We calculated the density of states near the Fermi level and mean nearest-neighbour distance of 11 crystals of space group Amm2 with PBE in VASP, and the results are listed below. The mean atomic mass is not a result of the calculations. It follows directly from the formula.

| crystal | DOS within 0.2 eV of the Fermi level (states/eV per atom) | mean atomic mass (u) | mean nearest-neighbour distance (Å) |
|---|---|---|---|
| Cu5AgSb2 | 0.3 | 84 | 2.6153 |
| Y2Zr3Al3 | 0.8 | 67 | 2.9553 |
| Y2GaSn2As | 0.4 | 93 | 2.9777 |
| SiGe4Sn3 | 0.1 | 84 | 2.5646 |
| LiAg3Pd2H4 | 0.1 | 55 | 1.8365 |
| Nb2Co3Mo3 | 1.3 | 81 | 2.5816 |
| Cu3TeC | 0.5 | 66 | 2.1837 |
| Ta2WMo3 | 0.5 | 139 | 2.7351 |
| ZrNbCu2 | 1.0 | 78 | 2.6064 |
| Al4NiCuPt2 | 0.3 | 78 | 2.5752 |
| Si2Ge3C3 | 0.3 | 39 | 1.8927 |

The mean nearest-neighbour distance ranges from 1.8365 Å for LiAg3Pd2H4 up to 2.9777 Å for Y2GaSn2As. On the whole, crystals with a higher mean atomic mass also have a larger mean nearest-neighbour distance, though not every pair follows this. Not all crystals follow this pattern. The mean atomic mass is higher for SiGe4Sn3 (84 u) than for Y2Zr3Al3 (67 u), whereas the mean nearest-neighbour distance of SiGe4Sn3 (2.5646 Å) is smaller than that of Y2Zr3Al3 (2.9553 Å). The mean atomic mass of Y2Zr3Al3, 67 u, is very close to that of Cu3TeC, 66 u. Their mean nearest-neighbour distance is not: 2.9553 Å for Y2Zr3Al3 and 2.1837 Å for Cu3TeC.